## Formation energy and mean nearest-neighbour distance of crystals of space group Amm2 from calculation

The following table gives formation energy and mean nearest-neighbour distance for 9 crystals of space group Amm2. The values were obtained with PBEsol, as implemented in VASP.

| crystal | formation energy (eV/atom) | mean nearest-neighbour distance (Å) |
|---|---|---|
| In2NiCu2Ag3 | 0.0165 | 2.70 |
| TiNbAl3RhRu4 | -0.6831 | 2.56 |
| Co5IrWMo | -0.1533 | 2.49 |
| TaAl2CoNi2 | -0.4389 | 2.48 |
| Mn2Fe5Pt | 0.0722 | 2.44 |
| Sr2ZrHfO6 | -3.4183 | 2.16 |
| Ba2NbSbO6 | -2.5495 | 2.15 |
| Hf4TiCrC2N4 | -1.4197 | 2.14 |
| Hf3SnO8 | -3.1343 | 2.04 |

Crystals with a larger mean nearest-neighbour distance mostly have a higher formation energy as well. TiNbAl3RhRu4 does not follow this tendency: its mean nearest-neighbour distance is larger than that of Mn2Fe5Pt (2.56 Å compared with 2.44 Å), yet its formation energy is lower (-0.6831 eV/atom compared with 0.0722 eV/atom). A similar mean nearest-neighbour distance does not imply a similar formation energy: Sr2ZrHfO6 and Hf4TiCrC2N4 have 2.16 Å and 2.14 Å in the first, but -3.4183 eV/atom and -1.4197 eV/atom in the second. Among these crystals, the mean nearest-neighbour distance is largest for In2NiCu2Ag3, at 2.70 Å, and smallest for Hf3SnO8, at 2.04 Å.